### Calculated minimum direct gap, density and mean nearest-neighbour distance of crystals of space group Cm

Calculations with r2SCAN+D3(BJ)-ATM, performed in the unnamed plane-wave code, provide the minimum direct gap, density and mean nearest-neighbour distance of the 12 crystals of space group Cm gathered in the following table. Unlike the other columns, the mean atomic mass is fixed by the formula and needs no calculation.

```json
[
  {"crystal": "Sc2SiGeO7", "mean atomic mass (u)": 27.5, "minimum direct gap (eV)": 5.22, "density (g/cm³)": 3.84, "mean nearest-neighbour distance (Å)": 1.7441},
  {"crystal": "Al2SiGeO7", "mean atomic mass (u)": 24.2, "minimum direct gap (eV)": 4.60, "density (g/cm³)": 3.88, "mean nearest-neighbour distance (Å)": 1.6942},
  {"crystal": "ZrTi3O8", "mean atomic mass (u)": 30.2, "minimum direct gap (eV)": 3.44, "density (g/cm³)": 4.00, "mean nearest-neighbour distance (Å)": 1.8711},
  {"crystal": "Sc2AlGaO6", "mean atomic mass (u)": 28.3, "minimum direct gap (eV)": 3.46, "density (g/cm³)": 4.31, "mean nearest-neighbour distance (Å)": 1.9164},
  {"crystal": "Al2GaInTeSe3", "mean atomic mass (u)": 75.4, "minimum direct gap (eV)": 1.67, "density (g/cm³)": 4.52, "mean nearest-neighbour distance (Å)": 2.4909},
  {"crystal": "CaMg2ZnCd2O6", "mean atomic mass (u)": 39.6, "minimum direct gap (eV)": 1.79, "density (g/cm³)": 4.71, "mean nearest-neighbour distance (Å)": 2.0178},
  {"crystal": "YSc2AlN4", "mean atomic mass (u)": 32.7, "minimum direct gap (eV)": 1.72, "density (g/cm³)": 4.73, "mean nearest-neighbour distance (Å)": 2.1368},
  {"crystal": "Sn2SeS3", "mean atomic mass (u)": 68.8, "minimum direct gap (eV)": 1.57, "density (g/cm³)": 4.74, "mean nearest-neighbour distance (Å)": 2.5929},
  {"crystal": "Al2InSb3", "mean atomic mass (u)": 89.0, "minimum direct gap (eV)": 1.25, "density (g/cm³)": 4.79, "mean nearest-neighbour distance (Å)": 2.6834},
  {"crystal": "ScAlGa4N6", "mean atomic mass (u)": 36.2, "minimum direct gap (eV)": 2.88, "density (g/cm³)": 5.18, "mean nearest-neighbour distance (Å)": 1.9333},
  {"crystal": "In2SiGeO7", "mean atomic mass (u)": 40.2, "minimum direct gap (eV)": 3.24, "density (g/cm³)": 5.39, "mean nearest-neighbour distance (Å)": 1.7522},
  {"crystal": "W3SeS5", "mean atomic mass (u)": 87.9, "minimum direct gap (eV)": 1.28, "density (g/cm³)": 7.81, "mean nearest-neighbour distance (Å)": 2.4183}
]
```

In terms of mean nearest-neighbour distance, the table spans from Al2SiGeO7, at 1.6942 Å, up to Al2InSb3, at 2.6834 Å. Crystals with a larger minimum direct gap tend to have a smaller mean nearest-neighbour distance. Among the departures from this tendency is Sc2AlGaO6. Its minimum direct gap of 3.46 eV exceeds the 3.24 eV of In2SiGeO7, whereas its mean nearest-neighbour distance (1.9164 Å) is larger than the 1.7522 Å found for In2SiGeO7.